**Computed band gaps of crystals of the CsCl type**

This table covers 8 crystals of the CsCl type. Their band gaps were obtained from calculations with WC+SOC in Elk. Before these calculations, the structures had been relaxed using PBE. The mean atomic mass is not a calculated result but follows directly from the chemical formula.

| crystal | mean atomic mass (u) | band gap (eV) |
|---|---|---|
| CsI | 130 | 3.3 |
| CsBr | 106 | 3.9 |
| CsCl | 84 | 4.8 |
| CoRh | 81 | 0.0 |
| CsH | 67 | 2.4 |
| FeCo | 57 | 0.0 |
| TiCo | 53 | 0.0 |
| AlCo | 43 | 0.0 |

Where the band gap is larger, the mean atomic mass is usually higher too. One departure from the trend concerns CsCl and CsI. The band gap is 4.8 eV for CsCl and 3.3 eV for CsI, while the mean atomic mass is 84 u and 130 u respectively, so the mean atomic mass of CsCl is lower. Replacing one element by the heavier members of its group lowers the band gap at every step: CsCl 4.8 eV, CsBr 3.9 eV, CsI 3.3 eV. Averaged over the 4 crystals that contain caesium, the band gap is 3.6 eV, compared with 0.0 eV for the remaining entries.